I calculated the transverse speed of sound and volume per atom of 12 crystals of space group P4/mmm with PBEsol, using Quantum ESPRESSO, and collected the results in the following table.

```
crystal   transverse speed of sound (km/s)  volume per atom (Å³)
Sc3InN4                                5.0                11.510
Ca2MgAsN                               4.2                18.822
IrRu                                   3.7                13.670
Y2PS                                   3.7                21.135
NbRh                                   2.9                15.322
KNaF2                                  2.9                16.046
BaSrH4                                 2.5                18.248
SrCaTe2                                2.2                33.711
Rb2ClF                                 1.8                29.787
LaPdPb2                                1.6                25.081
RbKBr2                                 1.5                37.580
K2IBr                                  1.5                38.891
```

I found that a higher transverse speed of sound usually went together with a smaller volume per atom. This did not hold for Ca2MgAsN and NbRh. The transverse speed of sound of Ca2MgAsN was higher, 4.2 km/s against 2.9 km/s, yet its volume per atom was larger, 18.822 Å³ against 15.322 Å³. Y2PS and KNaF2 likewise went against the tendency. In our results Y2PS showed the higher transverse speed of sound (3.7 km/s versus 2.9 km/s) together with a larger volume per atom (21.135 Å³ versus 16.046 Å³). The mean transverse speed of sound was 2.0 km/s for the 3 crystals that contain potassium and 3.1 km/s for the remaining ones.